Using Quantum ESPRESSO 7.5 at the LDA level, I obtained the formation energy and effective hole mass for 10 crystals that contain silicon, as tabulated below.

\begin{tabular}{lrrr}
\hline
crystal & structure & formation energy (eV/atom) & hole mass (mₑ) \\
\hline
Si4SnC5 & R3m & 0.0443 & 0.598 \\
Si9Ge & R3m & 0.0067 & 0.206 \\
ZrSi2GeN4O2 & P1 & -1.6982 & 1.478 \\
SiSnC3 & R3m & 0.7760 & 0.392 \\
MgSiAs2 & Pna2\_1 & -0.2984 & 0.278 \\
SiCO4 & Cmmm & -1.3436 & 1.450 \\
SiSe2 & Fdd2 & -0.3764 & 1.849 \\
SiSn3O8 & Immm & -2.2063 & 1.354 \\
ZrSiSe4 & I4\_1/amd & -0.7685 & 0.813 \\
Zn2SiGeN4 & Pc & -0.8132 & 1.035 \\
\hline
\end{tabular}

Crystals with a higher formation energy tend to have a smaller effective hole mass. An exception is found for SiSe2 and SiSn3O8: the formation energy of SiSe2 is higher (−0.3764 eV/atom against −2.2063 eV/atom), yet its effective hole mass is larger (1.849 mₑ against 1.354 mₑ).

The tendency fails as well for Si4SnC5 against MgSiAs2: the formation energy is higher for Si4SnC5 (0.0443 eV/atom vs. −0.2984 eV/atom), but the effective hole mass of Si4SnC5 is larger (0.598 mₑ vs. 0.278 mₑ). Averaged over the 3 crystals that contain oxygen, the effective hole mass is 1.427 mₑ. The remaining crystals average 0.739 mₑ. Of all entries, SiSe2 has the largest effective hole mass (1.849 mₑ) and Si9Ge the smallest (0.206 mₑ).